Each row of the table belongs to one of 9 crystals that contain magnesium and gives elastic constant C11, formation energy and longitudinal speed of sound, calculated with SevenNet-0 in SevenNet.

```json
[
  {"crystal": "MgGa2Te4", "structure": "I-4", "C11 (GPa)": 28.3, "formation energy (eV/atom)": -0.52, "longitudinal speed of sound (km/s)": 2.713},
  {"crystal": "MgAuSn", "structure": "P6_3mc", "C11 (GPa)": 71.1, "formation energy (eV/atom)": -0.39, "longitudinal speed of sound (km/s)": 2.831},
  {"crystal": "Mg4TeSe3", "structure": "P3m1", "C11 (GPa)": 64.3, "formation energy (eV/atom)": -1.15, "longitudinal speed of sound (km/s)": 4.303},
  {"crystal": "MgZnCd2O4", "structure": "P3m1", "C11 (GPa)": 134.5, "formation energy (eV/atom)": -1.51, "longitudinal speed of sound (km/s)": 5.006},
  {"crystal": "MgHf2ZnO6", "structure": "R3", "C11 (GPa)": 265.2, "formation energy (eV/atom)": -2.93, "longitudinal speed of sound (km/s)": 5.433},
  {"crystal": "MgHfCdGeO6", "structure": "R3", "C11 (GPa)": 294.8, "formation energy (eV/atom)": -2.31, "longitudinal speed of sound (km/s)": 6.244},
  {"crystal": "MgGeO2", "structure": "R-3m", "C11 (GPa)": 213.4, "formation energy (eV/atom)": -1.57, "longitudinal speed of sound (km/s)": 6.309},
  {"crystal": "MgSc2N2F2", "structure": "F-43m", "C11 (GPa)": 126.2, "formation energy (eV/atom)": -2.26, "longitudinal speed of sound (km/s)": 6.613},
  {"crystal": "Ca2MgSO6", "structure": "Fm-3m", "C11 (GPa)": 248.6, "formation energy (eV/atom)": -2.12, "longitudinal speed of sound (km/s)": 8.360}
]
```

At the top of the range, MgAuSn reaches a formation energy of -0.39 eV/atom. At the bottom stands MgHf2ZnO6 with -2.93 eV/atom. As a rule, a higher elastic constant C11 goes with a lower formation energy in this table.

Compare MgGeO2 with MgSc2N2F2: MgGeO2 has the higher elastic constant C11, 213.4 GPa against 126.2 GPa, and still its formation energy (-1.57 eV/atom) is higher than that of MgSc2N2F2 (-2.26 eV/atom). A mean formation energy of -2.09 eV/atom belongs to the 5 crystals that contain oxygen. For the remaining crystals it is -1.08 eV/atom.